For 20 crystals that contain cobalt, the density, Debye temperature and shear modulus were calculated with MACE-MPA-0 using MACE 0.3.16. The results are collected in the following table. The mean atomic mass is obtained from the formula of each compound and is therefore not an outcome of the calculations.

\begin{tabular}{lrrrrr}
\hline
crystal & structure & mean atomic mass (u) & density (g/cm³) & elastic Debye temperature (K) & shear modulus (GPa) \\
\hline
Al2Co & P4/mmm & 38 & 4.24 & 569.5 & 75.5 \\
Al8Co3Ni2Cu3 & Pmm2 & 44 & 5.96 & 493.9 & 69.5 \\
TiNbAl3Co3 & R-3m & 50 & 6.08 & 448.0 & 62.8 \\
Al2CoRu & I4\_1/amd & 53 & 6.99 & 577.8 & 116.6 \\
TiAlCo4 & F-43m & 52 & 7.08 & 463.4 & 72.0 \\
MnCoGe2 & C2/m & 65 & 7.89 & 406.6 & 68.8 \\
Co2Te3 & R-3 & 100 & 7.94 & 258.5 & 36.6 \\
CoPd6PtSi8 & Pm & 70 & 8.06 & 387.4 & 64.4 \\
MnFeCo2 & Imm2 & 57 & 8.20 & 387.2 & 56.5 \\
ZrCo2 & cubic Laves & 70 & 8.33 & 322.5 & 44.4 \\
Mn4FeCoGe2 & P-4m2 & 60 & 8.39 & 444.9 & 78.9 \\
In2Co3Cu3Ag3Pd & P3m1 & 86 & 8.50 & 238.4 & 28.1 \\
Co2Cu3 & R-3m & 62 & 8.91 & 413.4 & 70.0 \\
MnCo3Ge3Pb & R3 & 82 & 9.41 & 270.9 & 36.8 \\
Co8PdRu & P2/c & 68 & 9.55 & 464.4 & 97.0 \\
Co8PdRu & P2/m & 68 & 9.55 & 475.5 & 101.8 \\
CoNiRu2 & R-3m & 80 & 10.55 & 497.2 & 128.3 \\
NbCo6W & P-6m2 & 79 & 10.98 & 464.9 & 111.8 \\
Ta4Co2WMo & P4/nmm & 140 & 14.90 & 324.6 & 87.8 \\
CoNiPt2 & I4/mmm & 127 & 15.63 & 352.4 & 99.0 \\
\hline
\end{tabular}

The highest Debye temperature in the table belongs to Al2CoRu (577.8 K), whereas the lowest Debye temperature is found for In2Co3Cu3Ag3Pd (238.4 K). The data suggest that shear modulus and Debye temperature are linked, in the sense that a higher Debye temperature is mostly found together with a higher shear modulus. Against this tendency, Ta4Co2WMo has a higher shear modulus than TiNbAl3Co3 (87.8 GPa and 62.8 GPa) but a lower Debye temperature (324.6 K and 448.0 K). CoNiPt2 and Al8Co3Ni2Cu3 also depart from the tendency. The shear modulus of CoNiPt2 is higher (99.0 GPa compared with 69.5 GPa), but its Debye temperature is lower, at 352.4 K against 493.9 K for Al8Co3Ni2Cu3. Separating out the 5 crystals that contain aluminium gives a mean Debye temperature of 510.5 K for this subset and 380.6 K for the others.